Crystals that contain oxygen: band gap and effective electron mass

In the table, 8 crystals that contain oxygen are given with their band gap and effective electron mass, which were obtained from PBEsol calculations in PySCF. The crystal structures had been relaxed with PBE before these calculations. No calculation is needed for the mean atomic mass, which is given by the formula.

| crystal | structure | band gap (eV) | electron mass (mₑ) | mean atomic mass (u) |
|---|---|---|---|---|
| HfSi2SnO8 | I-4m2 | 2.415 | 0.4 | 40.1 |
| YAlO3 | cubic perovskite | 2.766 | 0.4 | 32.8 |
| ZrHfSn2O8 | Cmm2 | 2.315 | 0.4 | 52.9 |
| HfTiPb2O6 | R3m | 2.552 | 1.3 | 73.7 |
| RbTaO3 | P4mm | 1.964 | 0.4 | 62.9 |
| CsNbO3 | R3m | 3.185 | 1.5 | 54.8 |
| Sr2TiPbO6 | P4/mmm | 0.358 | 0.2 | 52.6 |
| ScTaPb2O6 | Pmm2 | 2.393 | 0.3 | 73.6 |

When the crystals are compared by band gap, those with the larger values are mostly found to have a larger effective electron mass too. ScTaPb2O6 and RbTaO3 go against this. Although the band gap of ScTaPb2O6 (2.393 eV) is larger than that of RbTaO3 (1.964 eV), a smaller effective electron mass is obtained for ScTaPb2O6: 0.3 mₑ against 0.4 mₑ.

Not all of these crystals are necessarily possible to make. Calculations of this kind cannot show this, and some of the crystals exist only on paper.